Each row of the table is one of 20 point defects in crystals that contain calcium, and the columns give its maximum atomic spin moment and maximum gap near the Fermi level. The numbers were calculated in the unnamed plane-wave code with PBEsol.

| crystal | crystal structure | defect | max. spin moment of an atom (μB) | max. gap near the Fermi level (eV) |
|---|---|---|---|---|
| SrCaF4 | P4/mmm | Sr vacancy, cell of 47 atoms | 0.172 | 6.887 |
| CaSO4 | Pmn2_1 | Ca vacancy, cell of 23 atoms | 0.242 | 5.897 |
| CaF2 | fluorite | F vacancy, cell of 23 atoms | 0.030 | 5.427 |
| CaCO3 | R-3c | N-doped, cell of 40 atoms | 0.334 | 3.655 |
| CaWO4 | I4_1/a | 25% Bi | 0.164 | 3.547 |
| CaO2 | C2/c | Na-doped, cell of 54 atoms | 0.062 | 3.029 |
| CaTiGeO5 | C2/c | Ta-doped, cell of 32 atoms | 0.269 | 3.026 |
| Ca2GeO4 | P2_1/c | N-doped, cell of 28 atoms | 0.541 | 2.775 |
| CaGa2O4 | spinel | Ga vacancy, cell of 27 atoms | 0.404 | 2.705 |
| CaCl2O4 | – | Ca vacancy, sheet, cell of 27 atoms | 0.074 | 2.703 |
| Ca2Sn3O8 | C2/m | Ga-doped, cell of 26 atoms | 0.143 | 2.631 |
| CaV2O6 | C2/m | Sn-doped, cell of 27 atoms | 0.663 | 2.517 |
| CaAl2O4 | P2_1/m | 3.12% P | 0.360 | 2.193 |
| CaMo2PbO8 | I-4 | 12.5% Cl | 0.365 | 2.140 |
| CaTiO3 | Pnma | V-doped, cell of 40 atoms | 0.620 | 1.875 |
| CaO | rock salt | 3.7% Ge | 0.793 | 1.473 |
| Ba2CaWO6 | I4/m | F interstitial, cell of 31 atoms | 0.433 | 1.384 |
| CaS | rock salt | 6.25% Bi | 0.281 | 1.266 |
| CaFeP2O7 | P-1 | Ca-on-Fe antisite, cell of 44 atoms | 3.351 | 0.698 |
| CaFeSeO | Pnma | Fe interstitial, cell of 33 atoms | 2.902 | 0.277 |

The largest maximum gap near the Fermi level here is that of the Sr vacancy in SrCaF4, 6.887 eV, and the smallest is that of the Fe interstitial in CaFeSeO, 0.277 eV. As a rule, the maximum atomic spin moment is smaller where the maximum gap near the Fermi level is larger. This is a tendency, not a strict law. N-doped CaCO3 and the Ca vacancy in CaCl2O4 go against this tendency. N-doped CaCO3 has the larger maximum gap near the Fermi level of the two (3.655 eV against 2.703 eV), yet its maximum atomic spin moment (0.334 μB) is larger than that of the Ca vacancy in CaCl2O4 (0.074 μB).